Effective electron mass and band gap, calculated for crystals that contain silicon

For 10 crystals that contain silicon, effective electron mass and band gap were calculated with optB88-vdW in CP2K 2026.2, and the table gives the results. All calculations use structures relaxed with r2SCAN. The mean atomic mass column follows directly from each formula.

```
crystal             electron mass (mₑ)  mean atomic mass (u)  band gap (eV)
HfSiO4 (Fmmm)                    0.745                  45.1           4.07
ScGaSiGeO7 (P1)                  0.462                  29.8           3.99
Si4GeSnN8 (Pm)                   0.427                  29.7           3.02
Ge2SiN4 (Cc)                     0.314                  32.8           2.75
SnSiO4 (P-42_1m)                 0.292                  35.1           2.25
ZrSiC2 (P6_3mc)                  0.495                  35.8           0.88
K3AuSi3Ge (Pmn2_1)               0.663                  58.9           0.83
K6Au2Si5Ge3 (Pm)                 0.713                  61.7           0.80
K6Au2Si3Ge5 (Pm)                 0.813                  67.2           0.64
Si7Ge3 (I-4m2)                   0.273                  41.4           0.62
```

As a rule, though not in every case, the crystals with a higher mean atomic mass also have a larger effective electron mass. An exception is Si7Ge3. Its mean atomic mass, 41.4 u, is higher than that of ScGaSiGeO7, 29.8 u, but its effective electron mass, 0.273 mₑ, is smaller than the 0.462 mₑ of ScGaSiGeO7.

K6Au2Si3Ge5 has the largest effective electron mass in the table, 0.813 mₑ. The smallest belongs to Si7Ge3, with 0.273 mₑ. Averaged over the 3 crystals that contain potassium, the effective electron mass is 0.730 mₑ, against 0.430 mₑ for the rest.